Calculated minimum direct gap and mean nearest-neighbour distance for crystals of space group R-3m

For 7 crystals of space group R-3m, the minimum direct gap and mean nearest-neighbour distance were computed at the LDA level in GPAW and are listed here. The mean atomic mass in the table was taken from the formula, not calculated.

```
crystal,mean atomic mass (u),minimum direct gap (eV),mean nearest-neighbour distance (Å)
Pb2TeSe,155,0.271,3.065
SrZrN2,52,0.613,2.330
ScTlO2,70,1.018,2.279
RbTlO2,80,1.204,2.419
GaAgO2,52,2.031,2.006
NaLuS2,66,2.931,2.686
SrCN2,32,4.052,1.565
```

The largest mean nearest-neighbour distance in the table was found for Pb2TeSe, at 3.065 Å. The smallest mean nearest-neighbour distance was that of SrCN2, at 1.565 Å. On the whole, the mean nearest-neighbour distance tended to be larger where the mean atomic mass was higher. Comparing ScTlO2 with SrZrN2 gave an exception. ScTlO2 had a higher mean atomic mass, 70 u against 52 u, and still a mean nearest-neighbour distance that was smaller, 2.279 Å against 2.330 Å.